**Surface energy and work function for a set of films that contain tin**

Using Quantum ESPRESSO 7.5 and PBE, we calculated the surface energy and work function of 16 films that contain tin, and the table that follows lists them for each crystal.

```
crystal            crystal structure    film  surface energy (J/m²)  work function (eV)
SiSnC2(10-10)                 P6_3mc   8.7 Å                  1.593               4.828
NiCuAgSn(100)                 Pmn2_1   6.7 Å                  0.901               4.609
LiPt2Sn(10-10)              P6_3/mmc  11.7 Å                  1.135               4.570
CoNiCuSn(010)                 P2_1/m   8.6 Å                  1.143               4.562
Si2Ge2SnC(010)                    Cm   5.5 Å                  0.811               4.439
CuAuSnBi(11-20)                 P3m1   6.7 Å                  0.567               4.438
MgSnO2(100)                   P4/nmm   4.7 Å                  1.093               4.432
GeSn(11-20)                NiAs type   6.2 Å                  0.472               4.387
Sn4PbSe5(100)                 I4/mmm   6.5 Å                  0.436               4.288
ZnCuSn(110)                     Fmmm   9.1 Å                  0.649               4.269
NiAuSn8(010)                    C222   5.8 Å                  0.239               4.181
In2AgSn(110)                  P4/mmm   9.4 Å                  0.386               4.060
Zr2NiPtSn2(11-20)                R3m   8.9 Å                  1.742               4.041
AuSn4(001)                      Ccce   6.7 Å                  0.424               3.983
InSn(110)                     P4/mmm   7.0 Å                  0.378               3.975
In3Sn2(110)                     C2/m  13.8 Å                  0.315               3.945
```

As for the work function, the two ends of the range are marked by SiSnC2(10-10) with 4.828 eV and by In3Sn2(110) with 3.945 eV. There is a general tendency in the table for the surface energy to increase as the work function increases. Not every pair follows the trend. Compare CuAuSnBi(11-20) and Zr2NiPtSn2(11-20): the work function is 4.438 eV for CuAuSnBi(11-20) and 4.041 eV for Zr2NiPtSn2(11-20), while the surface energy is 0.567 J/m² and 1.742 J/m², so here the surface energy is lower for the crystal whose work function is larger.